The table below lists the volume per atom, elastic constant C44 and Debye temperature of 12 crystals that contain vanadium, all calculated with MACE-MPA-0 in MACE 0.3.16.

| crystal | structure | volume per atom (Å³) | C44 (GPa) | elastic Debye temperature (K) |
|---|---|---|---|---|
| Ta2VN3 | P-6 | 10.5 | 76.50 | 365 |
| V3InN4 | Pm-3m | 10.2 | 60.58 | 479 |
| V8Au | I4/mmm | 13.8 | 45.04 | 346 |
| Nb2VCN2 | I4mm | 10.5 | 80.75 | 590 |
| V6NiSi | Pm-3 | 12.6 | 71.78 | 488 |
| V5CN4 | R-3m | 8.6 | 108.38 | 624 |
| V7Ni | I4/mmm | 13.0 | 47.64 | 397 |
| TiVC2 | P4/mmm | 9.5 | 156.73 | 940 |
| TiNbVN3 | P3m1 | 9.7 | 179.54 | 671 |
| ZrTiVN3 | P3m1 | 10.1 | 135.74 | 659 |
| V7Co | I4/mmm | 13.0 | 45.78 | 409 |
| Hf3VCN3 | I4mm | 11.3 | 138.59 | 536 |

No crystal here exceeds V8Au in volume per atom, which reaches 13.8 Å³, and none falls below V5CN4, at 8.6 Å³. On the whole, the volume per atom and the Debye temperature move in opposite directions: where the volume per atom is larger, the Debye temperature is usually lower. One exception is V6NiSi. Its volume per atom of 12.6 Å³ is larger than the 10.5 Å³ of Ta2VN3, but its Debye temperature, at 488 K, is higher than that of Ta2VN3, at 365 K. On average, the volume per atom is 10.1 Å³ for the 7 crystals that contain nitrogen and 12.4 Å³ for the remaining ones.